Calculations with r2SCAN in the unnamed code provide the mean nearest-neighbour distance and formation energy of the 10 crystals that contain aluminium compiled below.

```
crystal           structure  mean nearest-neighbour distance (Å)  formation energy (eV/atom)
TiAl                   Pmma                               2.7969                     −0.4068
AlIn3Tl2Sb6            C222                               2.7853                     −0.1312
Al2GaIn2Sb5             R3m                               2.6983                     −0.2293
Al8Ni2CuAgPt4          Imm2                               2.5627                     −0.7034
Al10Co3PtRh              Pm                               2.4444                     −0.5070
Al8Co3Ni              Pm-3m                               2.4307                     −0.2623
Al2GaP3              Cmc2_1                               2.3651                     −0.6652
Ti3Ta3Al2C4            P3m1                               2.2556                     −0.8312
MgAlGaO4               Imma                               1.9357                     −2.8071
Sc3Al3Ga2In3BN12         P3                               1.9063                     −0.9473
```

Among the entries, the highest formation energy belongs to AlIn3Tl2Sb6, at −0.1312 eV/atom, and the lowest to MgAlGaO4, at −2.8071 eV/atom. For the majority of entries, a higher formation energy is accompanied by a larger mean nearest-neighbour distance. The tendency does not hold for Al2GaIn2Sb5 relative to TiAl: with −0.2293 eV/atom against −0.4068 eV/atom, Al2GaIn2Sb5 has the higher formation energy, but its mean nearest-neighbour distance of 2.6983 Å is smaller than that of TiAl, 2.7969 Å. Likewise, Al8Co3Ni has a higher formation energy than Al8Ni2CuAgPt4 (−0.2623 eV/atom and −0.7034 eV/atom, respectively), while the mean nearest-neighbour distance of Al8Co3Ni (2.4307 Å) is smaller than that of Al8Ni2CuAgPt4 (2.5627 Å). Averaged over the 4 crystals that contain gallium, the formation energy is −1.1622 eV/atom. For the remaining crystals, the mean is −0.4737 eV/atom.